Below are SevenNet-l3i5+D3(BJ) results for 8 crystals that contain lithium. The calculations were run in SevenNet 0.13.0 and give the formation energy and mean nearest-neighbour distance of each crystal.

```
crystal             formation energy (eV/atom)  mean nearest-neighbour distance (Å)
Li9Bi2Sb (Immm)                        -0.6238                               2.8004
Na3LiS4 (P-3m1)                        -0.9632                               2.4785
LiBiO2 (P4mm)                          -1.5006                               2.0542
LiScSe2 (I4_1/amd)                     -1.6353                               2.6765
LiGeBO4 (I-4)                          -2.1449                               1.5954
LiNbO3 (R-3c)                          -2.4827                               1.9747
LiAlO2 (P4_12_12)                      -2.8007                               1.8076
Li2NbOF5 (P3_1)                        -2.9983                               1.9316
```

In this table, mean nearest-neighbour distance and formation energy mostly rise together. A few crystals may depart from this. Compare Li2NbOF5 with LiGeBO4. The mean nearest-neighbour distance is 1.9316 Å for Li2NbOF5 and 1.5954 Å for LiGeBO4. The formation energy, however, is -2.9983 eV/atom for Li2NbOF5 and -2.1449 eV/atom for LiGeBO4, so that of Li2NbOF5 is lower. Splitting the table helps here. The 5 crystals that contain oxygen average -2.3854 eV/atom in formation energy, and the rest average -1.0741 eV/atom. The formation energy of Li9Bi2Sb is the highest in this set, at -0.6238 eV/atom. At the other end, Li2NbOF5 has a formation energy of -2.9983 eV/atom.